The 16 crystals that contain lead in the table are listed with their band gaps. These were obtained from calculations with PBEsol in Elk 10.4.9. Before these calculations, the structures were relaxed with PBE. The column of mean atomic mass is derived from the formula and is not a result of the calculations.

```
crystal            structure  band gap (eV)  mean atomic mass (u)
Si3PbC4                 P3m1          0.176                 42.44
CaZr2PbO6             P4/mmm          2.772                 52.57
Zr2SnPbO6             P4/mmm          1.982                 60.44
PbTiO3      cubic perovskite          1.607                 60.61
PbZrO3      cubic perovskite          2.244                 69.28
HfTiPb2O6              Fm-3m          2.405                 73.68
Cs2PbCl6               Fm-3m          1.347                 76.19
PbF2                fluorite          4.314                 81.73
MgPbSeS                  R3m          0.740                 85.63
Li2ZnAg4Pb              R-3m          0.000                 89.74
Pb3Se2S                 Immm          0.348                135.27
PbSe             zinc blende          0.600                143.09
SnPb               NiAs type          0.000                162.95
PbSb               rock salt          0.000                164.48
LaPb3             Cu3Au type          0.000                190.13
PbBi               rock salt          0.000                208.09
```

A larger band gap generally goes with a lower mean atomic mass. An exception: PbF2, with a larger band gap than Si3PbC4 (4.314 eV against 0.176 eV), has a mean atomic mass of 81.73 u, which is higher than the 42.44 u of Si3PbC4. The 5 crystals that contain oxygen have a mean band gap of 2.202 eV. The others have a mean of 0.684 eV.